### Table of band gap and mean nearest-neighbour distance for crystals that contain magnesium

Here we collect the band gap and mean nearest-neighbour distance of 14 crystals that contain magnesium. The values come from calculations with PBE+D3, run in GPAW. The formula alone gives the mean atomic mass. No calculation is needed for it.

```json
[
  {"crystal": "KMgF3 (cubic perovskite)", "mean atomic mass (u)": 24.1, "band gap (eV)": 7.031, "mean nearest-neighbour distance (Å)": 2.1869},
  {"crystal": "MgF2 (rutile)", "mean atomic mass (u)": 20.8, "band gap (eV)": 6.952, "mean nearest-neighbour distance (Å)": 1.9999},
  {"crystal": "MgF2 (R-3m)", "mean atomic mass (u)": 20.8, "band gap (eV)": 6.679, "mean nearest-neighbour distance (Å)": 2.0263},
  {"crystal": "MgCl2 (R-3m)", "mean atomic mass (u)": 31.7, "band gap (eV)": 5.490, "mean nearest-neighbour distance (Å)": 2.5138},
  {"crystal": "CsMgBr3 (P6_3/mmc)", "mean atomic mass (u)": 79.4, "band gap (eV)": 4.117, "mean nearest-neighbour distance (Å)": 2.9207},
  {"crystal": "Mg3ZnO4 (Cmmm)", "mean atomic mass (u)": 25.3, "band gap (eV)": 3.380, "mean nearest-neighbour distance (Å)": 2.1055},
  {"crystal": "MgI2 (R-3m)", "mean atomic mass (u)": 92.7, "band gap (eV)": 3.326, "mean nearest-neighbour distance (Å)": 2.9321},
  {"crystal": "Mg3ZnO4 (Pmmm)", "mean atomic mass (u)": 25.3, "band gap (eV)": 2.970, "mean nearest-neighbour distance (Å)": 2.1083},
  {"crystal": "MgZnSe2 (P6_3mc)", "mean atomic mass (u)": 61.9, "band gap (eV)": 1.707, "mean nearest-neighbour distance (Å)": 2.4807},
  {"crystal": "Mg2TeS (R3m)", "mean atomic mass (u)": 52.1, "band gap (eV)": 1.536, "mean nearest-neighbour distance (Å)": 2.5312},
  {"crystal": "Mg3ZnS4 (P4/mmm)", "mean atomic mass (u)": 33.3, "band gap (eV)": 1.052, "mean nearest-neighbour distance (Å)": 2.5575},
  {"crystal": "Mg2Si (antifluorite)", "mean atomic mass (u)": 25.6, "band gap (eV)": 0.169, "mean nearest-neighbour distance (Å)": 2.7205},
  {"crystal": "MgSnN2 (R3m)", "mean atomic mass (u)": 42.8, "band gap (eV)": 0.000, "mean nearest-neighbour distance (Å)": 2.0534},
  {"crystal": "LiMg2Zn (Heusler)", "mean atomic mass (u)": 30.2, "band gap (eV)": 0.000, "mean nearest-neighbour distance (Å)": 2.8325}
]
```

- The mean atomic mass tends to follow the mean nearest-neighbour distance. When the mean nearest-neighbour distance is larger, the mean atomic mass is mostly higher.
- LiMg2Zn and MgZnSe2 break the pattern. The mean nearest-neighbour distance is 2.8325 Å for LiMg2Zn and 2.4807 Å for MgZnSe2. The mean atomic mass is 30.2 u for LiMg2Zn and 61.9 u for MgZnSe2, so that of LiMg2Zn is lower.
- This is not the only exception. For Mg2Si and MgSnN2, the mean nearest-neighbour distance is 2.7205 Å and 2.0534 Å, so Mg2Si has the larger mean nearest-neighbour distance. The mean atomic mass is 25.6 u for Mg2Si and 42.8 u for MgSnN2, so the mean atomic mass of Mg2Si is lower.